Net spin moment per atom outside the frozen 4f shells, formation energy and volume per atom in a set of crystals of space group P-6

For 8 crystals of space group P-6, the net spin moment per atom outside the frozen 4f shells, formation energy and volume per atom were calculated with PBE+U, using VASP 6.6.1, and are listed in the table.

| crystal | net moment per atom, without frozen 4f (μB) | formation energy (eV/atom) | volume per atom (Å³) |
|---|---|---|---|
| GdTmCo12P7 | 0.10 | -0.803 | 11.97 |
| NdGdNi12P7 | 0.34 | -0.756 | 12.62 |
| PrGdNi12P7 | 0.34 | -0.750 | 12.66 |
| NdEuNi12P7 | 0.34 | -0.709 | 12.73 |
| GdErMn12P7 | 0.42 | -0.702 | 12.80 |
| NdGdFe12P7 | 0.37 | -0.688 | 12.27 |
| GdTmMo12P7 | 0.34 | -0.517 | 15.41 |
| EuTmCo12As7 | 0.06 | -0.405 | 13.56 |

The largest volume per atom in the table belongs to GdTmMo12P7, at 15.41 Å³, and the smallest to GdTmCo12P7, at 11.97 Å³. As a rule, the formation energy is higher where the volume per atom is larger, though the trend is not strict. Compare PrGdNi12P7 with NdGdFe12P7: the volume per atom is 12.66 Å³ for PrGdNi12P7 and 12.27 Å³ for NdGdFe12P7, so PrGdNi12P7 has the larger volume per atom. Its formation energy, however, is lower, -0.750 eV/atom against -0.688 eV/atom.